This table contains 13 point defects in crystals that contain gallium together with their change in volume per atom, density of states near the Fermi level and distance to the site's neighbours. None of the values were taken from elsewhere, since I calculated all of them with PBEsol in VASP.

| crystal | crystal structure | defect | change in volume (%) | DOS within 0.4 eV of the Fermi level (states/eV per atom) | mean distance to neighbours (Å) |
|---|---|---|---|---|---|
| GaIn3AsN3 | Pm | 16.7% Cd | −1.087 | 0.10 | 2.213 |
| Ga2CO | P3m1 | P-doped, cell of 36 atoms | 4.542 | 0.10 | 2.299 |
| Ga3Ir | P4_2/mnm | 12.5% Mn | −0.774 | 0.29 | 2.414 |
| MnGaCo2 | Heusler | Ge-doped, cell of 32 atoms | 0.100 | 0.64 | 2.420 |
| Ga2In2Sb3P | R3m | 16.7% S | −2.926 | 0.13 | 2.494 |
| Ga2AsN | R3m | 25% Te | 5.086 | 0.17 | 2.562 |
| Ga4Sb3P | P-43m | 16.7% Se | −0.874 | 0.17 | 2.598 |
| Ga5Sb3As2 | R3m | 6.67% Ge | 0.969 | 0.18 | 2.610 |
| Ga2Cu | P4/mmm | Zn-doped, cell of 24 atoms | 1.547 | 0.27 | 2.689 |
| Li3Ga2Ag3 | P-6m2 | In-doped, cell of 24 atoms | 2.052 | 0.34 | 2.867 |
| Ti4AlGa3 | Pmmm | Pb-doped, cell of 32 atoms | 1.996 | 0.75 | 2.875 |
| GaIn2Te3 | P-3m1 | S-doped, cell of 24 atoms | −2.307 | 0.41 | 2.910 |
| GaInBi2 | P-4m2 | 12.5% Zn | −0.403 | 0.39 | 3.374 |

There is a rough trend in the table. The crystals with a larger distance to the site's neighbours usually also have a higher density of states near the Fermi level. I noticed at least one case that does not fit. With 2.689 Å, the distance to the site's neighbours of Zn-doped Ga2Cu is larger than the 2.420 Å of Ge-doped MnGaCo2, but the density of states near the Fermi level of Zn-doped Ga2Cu is lower, at 0.27 states/eV per atom against 0.64 states/eV per atom. A further exception in my data is Ga4Sb3P with 16.7% Se compared with Ga3Ir with 12.5% Mn. Although the distance to the site's neighbours of Ga4Sb3P with 16.7% Se is larger (2.598 Å, against 2.414 Å for Ga3Ir with 12.5% Mn), its density of states near the Fermi level is lower, at 0.17 states/eV per atom compared with 0.29 states/eV per atom. Pb-doped Ti4AlGa3 and S-doped GaIn2Te3 have nearly the same distance to the site's neighbours (2.875 Å and 2.910 Å), but their densities of states near the Fermi level are clearly different, at 0.75 states/eV per atom and 0.41 states/eV per atom. For the 3 crystals that contain arsenic, I got a mean density of states near the Fermi level of 0.15 states/eV per atom, compared with 0.35 states/eV per atom for all other crystals in the table.